### Point defects in crystals that contain manganese: calculated maximum atomic spin moment, density of states near the Fermi level and defect formation energy

The table below lists the maximum atomic spin moment, density of states near the Fermi level and defect formation energy of 12 point defects in crystals that contain manganese, all calculated with r2SCAN in VASP 6.6.1.

```
crystal,crystal structure,defect,max. spin moment of an atom (μB),DOS within 0.4 eV of the Fermi level (states/eV per atom),defect formation energy (eV)
MnPtSb,half-Heusler,"Pt-on-Sb antisite, cell of 24 atoms",4.13,0.3,1.7
MnZnNi6,P4/mmm,"Ni vacancy (site 2 of 2), cell of 31 atoms",3.67,0.8,1.7
MnSi,P2_13,"Si-on-Mn antisite, cell of 32 atoms",2.23,0.5,3.2
MnNiSb,half-Heusler,"Mn vacancy, cell of 23 atoms",3.94,0.4,1.7
MnPd5Si,P4/mmm,"Pd vacancy (11-fold site), cell of 27 atoms",4.18,0.4,1.7
CaMn2Si4O12,C2,"O vacancy (site 3 of 6), cell of 37 atoms",4.29,0.1,5.1
ScMnAsO,P4/nmm,"Sc interstitial, cell of 33 atoms",3.56,0.5,1.2
Sc2MnPt9,P4/mmm,"H interstitial, cell of 25 atoms",4.11,0.6,0.4
MnPt7,Fm-3m,"O interstitial, cell of 33 atoms",4.14,0.9,1.0
Mn3Co2Ni7,P2/m,"Ni vacancy (site 5 of 5), cell of 23 atoms",3.71,0.7,1.9
MnB2,P6/mmm,"B vacancy, cell of 23 atoms",2.97,0.3,0.9
MnAlGe,P4/nmm,"Al-on-Ge antisite, cell of 24 atoms",2.50,0.3,0.2
```

The two ends of the range in defect formation energy are marked by the O vacancy in CaMn2Si4O12, with 5.1 eV, and by the Al-on-Ge antisite in MnAlGe, with 0.2 eV. The defect formation energy and the maximum atomic spin moment do not appear to be related in any consistent way for these crystals. Taking the 3 crystals that contain silicon as one group, their mean defect formation energy comes to 3.3 eV, against 1.2 eV for all other crystals in the table.